The following 11 crystals that contain magnesium were calculated with r2SCAN, using the unnamed code. For each crystal the table shows the formation energy, refractive index and static permittivity.

```
crystal	structure	formation energy (eV/atom)	long-wavelength refractive index	static relative permittivity
MgH2	Pbcn	-0.26	1.93	9.89
Mg2ZnC3N6	C2/m	-0.56	1.90	10.81
Mg4BeCdTe6	Cm	-0.86	2.37	8.08
NaMg2AlTe4	I-42m	-0.93	2.24	7.32
MgZnGaAgS4	I-4	-0.99	2.29	8.04
Mg2ZnHgTeS3	Cm	-1.00	2.39	10.41
MgTe	zinc blende	-1.06	2.23	7.26
MgCdSe2	R3m	-1.11	2.28	8.12
Mg4TeSe3	Pm-3m	-1.30	2.49	26.41
MgZn3SiSnO8	R3m	-2.08	1.96	13.22
MgZn3F8	Immm	-2.90	1.51	6.88
```

The formation energy and the static permittivity do not appear to be related in any clear way for these crystals. Of all the crystals listed, MgH2 has the highest formation energy, at -0.26 eV/atom. The lowest value belongs to MgZn3F8, at -2.90 eV/atom.